**Calculated effective electron mass, effective hole mass and band gap for crystals that contain arsenic**

We run PBE+D2 calculations in Quantum ESPRESSO on 6 crystals that contain arsenic and collect their effective electron mass, effective hole mass and band gap in the table below. The geometry comes from another method: we relax each crystal structure with PBE before computing anything else. One column is not a calculated result: the mean atomic mass, which we read off the formula.

```
crystal   structure  electron mass (mₑ)  mean atomic mass (u)  hole mass (mₑ)  band gap (eV)
MgSiAs2       I-42d                0.36                  50.6           0.214            1.3
Al4AsP3        Amm2                0.31                  34.5           0.303            1.4
Al3SbAsP       P3m1                0.15                  51.4           0.242            0.6
Al4Sb3As       Amm2                0.09                  68.5           0.159            0.4
ZnSiAs2       I-42d                0.06                  60.8           0.130            0.9
CdSiAs2       I-42d                0.04                  72.6           0.075            0.4
```

Of all these crystals, CdSiAs2 shows the smallest effective hole mass at 0.075 mₑ, while Al4AsP3 reaches 0.303 mₑ, the largest effective hole mass here. Effective hole mass and mean atomic mass tend to pull in opposite directions here: a larger effective hole mass usually comes with a lower mean atomic mass. Al3SbAsP breaks this: its effective hole mass is 0.242 mₑ against 0.214 mₑ for MgSiAs2, so it has the larger effective hole mass, yet its mean atomic mass of 51.4 u is higher than the 50.6 u of MgSiAs2. Group the 3 crystals that contain silicon together, and their mean effective hole mass comes to 0.140 mₑ. The rest come to 0.235 mₑ. PBE+D2 tends to give band gaps that are smaller than measured.